Results for crystals of space group Pm that contain tellurium: minimum direct gap and lattice parameter b

For 15 crystals of space group Pm that contain tellurium, the minimum direct gap and lattice parameter b given here were obtained from calculations with r2SCAN+D3(BJ), performed in VASP 6.6.1. The mean atomic mass follows from the formula of each compound and is included for reference, not as a calculated result.

```
crystal	minimum direct gap (eV)	mean atomic mass (u)	b (Å)
InBi2SbTe6	0.698	142.0	4.336
Bi2Sb2Te5Se	0.527	137.8	4.304
Sc2BiSbTe6	0.984	118.6	4.223
Hf2TeSe2S	0.482	112.4	3.770
WMoTeS3	1.660	83.9	3.264
Sb4Te3Se3	0.468	110.7	4.152
GaIn3Te4	0.597	115.6	4.253
BiSb3Te6	0.472	134.0	4.301
In2BiSbTe6	0.438	132.6	4.300
Bi3SbTe4Se2	0.444	141.7	4.274
WTeSe	1.108	130.1	3.416
Bi3SbTe6	0.592	151.4	4.363
Sc2Sb2Te3Se3	0.556	95.3	4.047
W3MoTe2S6	1.480	91.3	3.259
Ga3SbTe4Se2	0.824	99.9	4.007
```

As a rule, though with some deviations, the crystals whose mean atomic mass is higher are also those whose lattice parameter b is larger. WTeSe and Sb4Te3Se3 do not follow the tendency. The mean atomic mass is 130.1 u for WTeSe and 110.7 u for Sb4Te3Se3, so higher for WTeSe, while the lattice parameter b of WTeSe (3.416 Å) is smaller than that of Sb4Te3Se3 (4.152 Å).